**Defect formation energy and gap between filled and empty levels of point defects in crystals that contain indium**

For 11 point defects in crystals that contain indium, the table gives the defect formation energy and gap between filled and empty levels. These are calculated values, obtained with r2SCAN in VASP.

| crystal | crystal structure | defect | defect formation energy (eV) | gap between filled and empty levels (eV) |
|---|---|---|---|---|
| In4SbAs2P | P3m1 | Sb-on-As antisite (site 1 of 2), cell of 32 atoms | 0.48 | 0.00 |
| In6As5P | Cm | P-on-As antisite (site 4 of 5), cell of 36 atoms | 0.07 | 0.23 |
| AlGa3In4N8 | P3m1 | In-on-Ga antisite (site 3 of 3), cell of 48 atoms | 0.83 | 0.30 |
| In5AgSe4S4 | P-42m | S-on-Se antisite, cell of 28 atoms | −0.07 | 0.65 |
| In5As2P2N | R3m | In vacancy (site 5 of 5), cell of 29 atoms | 4.18 | 0.00 |
| Ga2In6As7P | Pm | P interstitial, cell of 33 atoms | 2.71 | 0.00 |
| Al4InN5 | R-3m | N interstitial, cell of 41 atoms | 4.96 | 0.00 |
| GaInN2 | P3m1 | In interstitial, cell of 37 atoms | 7.53 | 0.00 |
| GaIn2SbAs2 | P3m1 | As interstitial, cell of 37 atoms | 2.58 | 0.00 |
| In4SbAsP2 | Amm2 | In-on-Sb antisite, cell of 32 atoms | 1.52 | 0.00 |
| Ga2In3As5 | Imm2 | In vacancy (site 1 of 2), cell of 29 atoms | 3.67 | 0.00 |

- Of all the crystals in the table, the In interstitial in GaInN2 has the highest defect formation energy, 7.53 eV, and the S-on-Se antisite in In5AgSe4S4 the lowest, −0.07 eV.
- As a rule of thumb, a higher defect formation energy goes with a smaller gap between filled and empty levels in this table, with some exceptions.
- The In-on-Ga antisite in AlGa3In4N8 and the Sb-on-As antisite in In4SbAs2P go against the tendency. Although the defect formation energy of the In-on-Ga antisite in AlGa3In4N8 is higher (0.83 eV versus 0.48 eV), its gap between filled and empty levels is larger than that of the Sb-on-As antisite in In4SbAs2P (0.30 eV versus 0.00 eV).
- The 4 crystals that contain nitrogen have a mean defect formation energy of 4.38 eV, the others one of 1.57 eV.